### Results for films that contain indium: work function and density of states near the Fermi level

This table holds calculated values of the work function and density of states near the Fermi level for 12 films that contain indium, obtained with PBEsol in VASP 6.6.1.

| crystal | crystal structure | film | work function (eV) | DOS within 0.2 eV of the Fermi level (states/eV per atom) |
|---|---|---|---|---|
| In2Te(010) | C2/m | 10.9 Å | 4.179 | 0.353 |
| In3Ag5Au(110) | – | 12 Å, In at the surface | 3.933 | 0.368 |
| Al2InNiCu2(10-10) | – | 7 Å, In at the surface | 4.398 | 0.381 |
| In2NiCu2Au(11-20) | P3m1 | 8.8 Å | 4.453 | 0.411 |
| InPd(110) | – | 14 Å, In at the surface | 4.620 | 0.420 |
| AlInCu3(001) | – | 8 Å, In at the surface | 4.258 | 0.424 |
| Li2InCd(111) | – | 8 Å, In at the surface | 4.259 | 0.434 |
| In2AuSb2(001) | P2/c | 5.7 Å | 3.975 | 0.455 |
| In2Ni2Ag(0001) | – | 11 Å, Ag at the surface | 4.059 | 0.573 |
| In3Ni5Bi2(10-10) | – | 8 Å, Bi at the surface | 4.326 | 0.732 |
| ScIn2S3(001) | – | 8 Å, In at the surface | 4.489 | 0.923 |
| Ti2InNi2(100) | P4_2/mnm | 10.3 Å | 3.863 | 1.022 |

We find no clear connection between the work function and the density of states near the Fermi level of these crystals. InPd(110) has the largest work function in the table, 4.620 eV, and Ti2InNi2(100) has the smallest, 3.863 eV.